The table below lists the maximum shift of a host atom, outward shift of the neighbours and maximum atomic spin moment of 7 point defects in crystals that contain lithium, all calculated with PBE in the unnamed code.

```
crystal	crystal structure	defect	max. shift of a host atom (Å)	mean outward shift of neighbours (Å)	max. spin moment of an atom (μB)
LiBr	rock salt	Br vacancy, cell of 53 atoms	0.0	-0.04	0.024
Li2MgMn3O8	R-3m	Mn-on-Li antisite, cell of 28 atoms	0.1	-0.01	3.670
BaLi2GeS4	I-42m	Ba vacancy, cell of 31 atoms	0.2	0.04	0.116
LiC	Immm	Li vacancy, −1% biaxial strain in the (001) plane, cell of 63 atoms	0.3	0.10	0.036
LiCoF4	P2_1/c	F vacancy (3-fold site), cell of 35 atoms	0.5	0.17	2.903
LiAuS	Fddd	S-on-Au antisite, cell of 24 atoms	1.1	0.19	0.183
LiCrSi2O6	C2/c	Si vacancy, cell of 39 atoms	1.8	0.20	2.161
```

Every crystal stands at the same place whether we sort by outward shift of the neighbours or by maximum shift of a host atom. The outward shift of the neighbours ranges from -0.04 Å for the Br vacancy in LiBr up to 0.20 Å for the Si vacancy in LiCrSi2O6.